For 7 crystals of three elements, we calculated the density and volume per atom with PBEsol, using GPAW. The results are collected in the table below. The mean atomic mass is not a result of the calculations. It follows directly from the formula.

```
crystal                density (g/cm³)  mean atomic mass (u)  volume per atom (Å³)
NaLiSe (half-Heusler)            2.719                 36.30                  22.2
CoPtB2 (P2_1/m)                 12.427                 68.91                   9.2
Nb2AlCu (Pmmm)                   7.419                 69.09                  15.5
Sc2TeSe2 (I-4m2)                 4.471                 75.09                  27.9
KIn9Ni2 (P6/mmm)                 7.063                 99.16                  23.3
LaPd2Ge2 (I4/mmm)                8.694                 99.40                  19.0
ZnPbSe2 (P3m1)                   6.173                107.63                  29.0
```

As a rule, the volume per atom tends to be smaller where the density is higher. Against the tendency, the volume per atom of ZnPbSe2 is larger than that of NaLiSe (29.0 Å³ against 22.2 Å³), even though ZnPbSe2 has the higher density (6.173 g/cm³ against 2.719 g/cm³). Comparing ZnPbSe2 with NaLiSe, the larger volume per atom belongs to ZnPbSe2, but so does the heavier mean atomic mass (107.63 u against 36.30 u). Density is mean atomic mass over volume per atom, and here the mass wins, so ZnPbSe2 is the denser of the two.